**Point defects in crystals that contain tin, calculated outward shift of the neighbours and defect formation energy**

Below are the calculated outward shift of the neighbours and defect formation energy of 17 point defects in crystals that contain tin. All values were obtained with SevenNet-l3i5 in SevenNet 0.13.0.

| crystal | crystal structure | defect | mean outward shift of neighbours (Å) | defect formation energy (eV) |
|---|---|---|---|---|
| CdSnTe3 | R3m | Cd-on-Te antisite (next to 3 Cd and 3 Sn), cell of 35 atoms | 0.131 | -0.287 |
| ZnSnAsP | R3m | Zn-on-Sn antisite, cell of 28 atoms | -0.130 | 0.006 |
| SiSn3C4 | P-43m | C vacancy, cell of 31 atoms | 0.048 | 0.023 |
| Si7Ge8Sn | Pm | Si-on-Ge antisite (site 7 of 8), cell of 32 atoms | -0.042 | 0.029 |
| Ti2SnPb3O9 | Cmm2 | Sn-on-Pb antisite (site 2 of 2), cell of 30 atoms | 0.035 | 0.047 |
| Zn2GeSnO6 | R3 | Sn-on-Ge antisite, cell of 40 atoms | 0.117 | 0.050 |
| ZnSnSbAs | R3m | Sb vacancy, cell of 27 atoms | -0.310 | 0.517 |
| SiGe4Sn3 | P3m1 | Sn vacancy (site 1 of 3), cell of 31 atoms | -0.401 | 1.404 |
| Mg2SiSnN4 | I-4 | Mg-on-Sn antisite, cell of 32 atoms | 0.007 | 1.597 |
| Rb2Sn2O3 | R-3m | Rb vacancy (site 2 of 2), cell of 27 atoms | 0.194 | 1.701 |
| Cu6SnO8 | Fm-3m | O vacancy, cell of 29 atoms | -0.117 | 1.881 |
| AgPd2Sn2 | P3m1 | Sn-on-Pd antisite (next to 3 Ag, 3 Pd and 5 Sn), cell of 30 atoms | 0.092 | 1.908 |
| Sn3PbO8 | Cmmm | O vacancy (site 2 of 3), cell of 23 atoms | -0.080 | 2.373 |
| La4InGe4Sn | P4/m | La vacancy, cell of 29 atoms | 0.033 | 2.836 |
| Ba2ZrSnO6 | P4/mmm | O vacancy (next to 2 Zr), cell of 29 atoms | 0.082 | 5.771 |
| BaSnO3 | cubic perovskite | Sn vacancy, cell of 39 atoms | 0.086 | 9.405 |
| GeSnO4 | Cmmm | Sn vacancy, cell of 23 atoms | 0.052 | 10.475 |

Of the crystals listed, the Rb vacancy in Rb2Sn2O3 has the largest outward shift of the neighbours (0.194 Å) and the Sn vacancy in SiGe4Sn3 the smallest outward shift of the neighbours (-0.401 Å). In these data, the outward shift of the neighbours gives no clear indication of the defect formation energy. Only neutral defects are treated, and atoms removed or added are taken from or given to the pure elements.